# Crystals of three elements: effective electron mass, effective hole mass and minimum direct gap

With r2SCAN+D3(BJ) in GPAW, the effective electron mass, effective hole mass and minimum direct gap were calculated for 8 crystals of three elements. The table collects the results. All structures were first relaxed with PBE+D3(BJ), and these relaxed structures were used here. No calculation is needed for the mean atomic mass, which follows from the formula alone.

```
crystal	structure	electron mass (mₑ)	hole mass (mₑ)	minimum direct gap (eV)	mean atomic mass (u)
BiClO	P4/nmm	0.369	1.07	3.4	86.81
Ga2TeSe	P-6m2	0.110	0.17	0.6	86.50
Cs3HI2	P4/mmm	0.804	2.32	3.4	108.92
CdSn3O4	P4mm	0.920	0.81	1.4	66.57
ZnSn3O4	P4mm	0.499	0.84	1.9	60.69
CdSnO2	P4mm	0.375	0.78	1.3	65.78
GaInS2	Pm	0.228	0.37	1.4	62.17
Na3HI2	P4/mmm	0.666	1.39	4.5	53.96
```

On the whole, minimum direct gap follows effective hole mass: where the effective hole mass is larger, the minimum direct gap tends to be larger. For Cs3HI2 and Na3HI2 the tendency is reversed: effective hole mass 2.32 mₑ against 1.39 mₑ, minimum direct gap 3.4 eV against 4.5 eV, so Cs3HI2 has the larger effective hole mass but the smaller minimum direct gap. Of all entries, Na3HI2 has the largest minimum direct gap (4.5 eV) and Ga2TeSe the smallest (0.6 eV).